Change in volume per atom, substitution energy and distance to the site's neighbours of arsenic-doped crystals

Each row of the table is one of 11 arsenic-doped crystals. The columns give the change in volume per atom, substitution energy and distance to the site's neighbours. These are results of MACE-MPA-0+D3(BJ) calculations in MACE.

```
crystal    crystal structure                                                                defect  change in volume (%)  substitution energy (eV)  mean distance to neighbours (Å)
InTe                P6_3/mmc                                            As-doped, cell of 32 atoms                -0.633                      0.78                             2.63
GaInSeS                 P3m1                                            As-doped, cell of 32 atoms                 0.828                      1.80                             2.59
WTeSe                 P6_3mc                                            As-doped, cell of 24 atoms                -0.429                     -0.13                             2.55
WSeS                   P-3m1                                            As-doped, cell of 24 atoms                -0.606                      1.12                             2.56
BiSbTe2Se                R3m                                            As-doped, cell of 35 atoms                -0.705                      1.01                             2.98
WS2                 P6_3/mmc  As-doped, +2.4% biaxial strain in the (0001) plane, cell of 24 atoms                 0.583                      1.70                             2.55
GaIn3Se3S               P3m1                                            As-doped, cell of 32 atoms                -0.598                      1.37                             2.47
Ga4TeSe3                P3m1  As-doped, +2.4% biaxial strain in the (0001) plane, cell of 32 atoms                -0.345                      1.19                             2.45
SnSeS                   P3m1                                            As-doped, cell of 27 atoms                -0.746                      1.47                             2.72
ZrTiSe2S2               P3m1                                            As-doped, cell of 24 atoms                 0.183                      1.82                             2.53
GaAlN2                    Cm                                            As-doped, cell of 36 atoms                 4.836                      4.48                             2.26
```

Crystals with a higher substitution energy mostly have a larger change in volume per atom as well. Not every pair follows the trend. For As-doped SnSeS, the substitution energy is 1.47 eV and the change in volume per atom is -0.746 %. For As-doped WTeSe, they are -0.13 eV and -0.429 %. So As-doped SnSeS has the higher substitution energy but the smaller change in volume per atom. Averaged over the 4 crystals that contain tellurium, the substitution energy is 0.71 eV. Averaged over the others, it is 1.97 eV.